### Computed defect formation energy and maximum gap near the Fermi level of point defects in crystals that contain oxygen

We calculated defect formation energy and maximum gap near the Fermi level for 10 point defects in crystals that contain oxygen. The runs used PBE+D3(BJ) in CP2K. Results are in the table.

| crystal | crystal structure | defect | defect formation energy (eV) | max. gap near the Fermi level (eV) |
|---|---|---|---|---|
| Al2AsPO8 | P222 | O interstitial, cell of 25 atoms | 0.95 | 3.14 |
| LiInO2 | P4/nmm | Li interstitial, +1.5% biaxial strain in the (001) plane, cell of 33 atoms | -1.52 | 1.26 |
| LiHO | – | H vacancy, sheet, cell of 23 atoms | 2.92 | 3.23 |
| SiGe3O8 | C2 | Ge interstitial, cell of 25 atoms | 1.62 | 2.44 |
| Si2GeSnO8 | Cmmm | Ge-on-Si antisite, cell of 24 atoms | 3.14 | 2.21 |
| MgSnO2 | P2_1/m | O vacancy (next to 4 Sn), cell of 31 atoms | 3.92 | 1.13 |
| SbOF | Pnma | Sb vacancy, cell of 23 atoms | 5.74 | 1.07 |
| SiGeO4 | I4_1md | Si-on-Ge antisite, cell of 48 atoms | -3.12 | 2.70 |
| RbKSn2O3 | R-3m | Rb vacancy, +1% biaxial strain in the (0001) plane, cell of 27 atoms | 2.90 | 1.32 |
| GeSnO4 | Cmmm | Sn-on-Ge antisite, cell of 24 atoms | 0.30 | 0.82 |

The maximum gap near the Fermi level of the H vacancy in LiHO is the largest in the set (3.23 eV). The maximum gap near the Fermi level of the Sn-on-Ge antisite in GeSnO4 is the smallest (0.82 eV). Knowing the maximum gap near the Fermi level of a crystal in this table does not help predict its defect formation energy. The 4 crystals that contain tin have a mean maximum gap near the Fermi level of 1.37 eV. The others average 2.31 eV. The defect energies assume neutral defects. Atoms added or removed come from or go to the pure elements.